# Table of layer spacing, ionisation energy and interlayer binding energy for sheets that contain bismuth

The table below lists the layer spacing, ionisation energy and interlayer binding energy of 7 sheets that contain bismuth, all calculated with PBE+D3(BJ) in GPAW.

```
crystal                                form  layer spacing (Å)  ionisation energy (eV)  binding energy of the two layers (J/m²)
Bi2Se2S                 parallel, Se over S              9.412                    5.58                                     0.39
Bi2Se3        parallel, Se over a deeper Se              9.533                    5.55                                     0.40
BiSbTeSe2           turned 180°, Se over Sb              9.824                    5.28                                     0.39
Bi2TeSe2            turned 180°, Se over Te              9.879                    5.47                                     0.38
Bi2Te3        parallel, Te over a deeper Te             10.160                    4.95                                     0.45
BiSbTe3    turned 180°, Te over a deeper Te             10.265                    4.81                                     0.42
Bi2Te2S                parallel, Te over Te             10.848                    5.18                                     0.24
```

Of all the entries, Bi2Se2S comes out with the highest ionisation energy (5.58 eV) and BiSbTe3 with the lowest ionisation energy (4.81 eV). Crystals with a larger layer spacing mostly show a lower ionisation energy, with some exceptions. This does not hold for Bi2TeSe2 and BiSbTeSe2. The layer spacing of Bi2TeSe2 is larger (9.879 Å against 9.824 Å), but its ionisation energy of 5.47 eV is higher than the 5.28 eV of BiSbTeSe2. Averaged over the 4 entries that contain selenium, the ionisation energy comes to 5.47 eV, against 4.98 eV for the remaining crystals.